## Table of band gaps: crystals with the half-Heusler structure

Below are the band gaps of 11 crystals with the half-Heusler structure, as calculated using GLLB-SC in GPAW. All structures were first relaxed at the r2SCAN level. Mean atomic mass is included for reference. It is set by the formula and is not a calculated quantity.

| crystal | band gap (eV) | mean atomic mass (u) |
|---|---|---|
| LiMgN | 4.66 | 15.08 |
| LiMgP | 2.95 | 20.74 |
| LiMgAs | 2.63 | 35.39 |
| TiCoSb | 1.40 | 76.19 |
| BaSrSi | 0.89 | 84.35 |
| ZrCoSb | 1.65 | 90.64 |
| TiRuTe | 1.42 | 92.18 |
| BaSrGe | 0.80 | 99.19 |
| ZrPdSn | 0.50 | 105.45 |
| BaSrSn | 1.03 | 114.55 |
| ZrCoBi | 1.41 | 119.71 |

At the top of the range for band gap is LiMgN, with 4.66 eV. At the bottom is ZrPdSn, with 0.50 eV. Crystals whose mean atomic mass is higher mostly show a smaller band gap. This does not hold for every pair. ZrCoBi has the higher mean atomic mass (119.71 u against 84.35 u for BaSrSi), yet its band gap is larger: 1.41 eV against 0.89 eV.